The table below lists the density and formation energy of 12 crystals of three elements, all calculated with PBEsol in the unnamed plane-wave code.

```
crystal          structure  density (g/cm³)  formation energy (eV/atom)
Al3GaS4              I-42m            2.946                     -0.4946
SrSiAs                  R3            4.200                     -0.4772
Ga4P3N               Pm-3m            5.362                      0.1621
Sr2In2O5              Ima2            5.801                     -2.1695
ZrHfSe4             P4/mmm            7.104                     -1.0037
Ni2BC                   Cc            7.332                      0.1413
TiMoN                   C2            7.405                     -0.9621
WSiC2                   Cm            8.507                      0.3166
Al2AgAu                P-1            8.936                     -0.2611
BaTaO3    cubic perovskite            9.018                     -2.9902
ThCu2Ge2            I4/mmm            9.781                     -0.5319
CoNi5Pt2              Immm           13.086                     -0.0227
```

The formation energy ranges from -2.9902 eV/atom for BaTaO3 to 0.3166 eV/atom for WSiC2. In this table the density and the formation energy show no clear relation to each other. Al2AgAu (8.936 g/cm³) and BaTaO3 (9.018 g/cm³) are close in density, yet they stand well apart in formation energy, at -0.2611 eV/atom and -2.9902 eV/atom.